The table lists the volumes per atom of 7 crystals of space group P-42_1m, calculated with LDA in GPAW. The column of mean atomic mass follows from the chemical formula and was not calculated.

| crystal | mean atomic mass (u) | volume per atom (Å³) |
|---|---|---|
| BaSe3 | 94 | 26.1 |
| NaAg2PS4 | 50 | 21.2 |
| HfTiO4 | 48 | 11.1 |
| TiNbO4 | 34 | 10.7 |
| SnSiO4 | 35 | 9.6 |
| WSiO4 | 46 | 9.1 |
| SiGeO4 | 27 | 8.5 |

Crystals with a larger volume per atom tend to have a higher mean atomic mass as well, though not without exception. TiNbO4 and WSiO4 depart from this pattern. The volume per atom is larger for TiNbO4 (10.7 Å³) than for WSiO4 (9.1 Å³), yet the mean atomic mass of TiNbO4, at 34 u, is lower than the 46 u found for WSiO4.